Comparison of density of states near the Fermi level and maximum atomic spin moment across films with (110) faces

This page collects the density of states near the Fermi level and maximum atomic spin moment of 7 films with (110) faces, as calculated with r2SCAN in the unnamed plane-wave code.

| crystal | crystal structure | film | DOS within 0.2 eV of the Fermi level (states/eV per atom) | max. spin moment of an atom (μB) |
|---|---|---|---|---|
| MnRhP4(110) | P2/m | 9.7 Å | 0.3 | 3.160 |
| Fe3Co5Pt2(110) | – | 10 Å, Pt at the surface | 0.6 | 3.057 |
| VO2(110) | P4_2/mnm | 9.6 Å | 0.4 | 1.382 |
| Al5CoRu4(110) | P4/mmm | 4.2 Å | 0.7 | 1.805 |
| FeNi(110) | P4/mmm | 7.0 Å | 0.9 | 3.239 |
| MnAlCo2(110) | Heusler | 4.0 Å | 0.5 | 3.542 |
| FeRu2Pb(110) | Heusler | 11.0 Å | 0.7 | 3.402 |

FeNi(110) has the highest density of states near the Fermi level in the table, at 0.9 states/eV per atom, while MnRhP4(110) has the lowest density of states near the Fermi level, at 0.3 states/eV per atom. Set against each other, the density of states near the Fermi level and the maximum atomic spin moment of these crystals show no clear connection. Averaged over the 3 entries that contain iron, the density of states near the Fermi level comes to 0.7 states/eV per atom, against 0.5 states/eV per atom for the remaining crystals.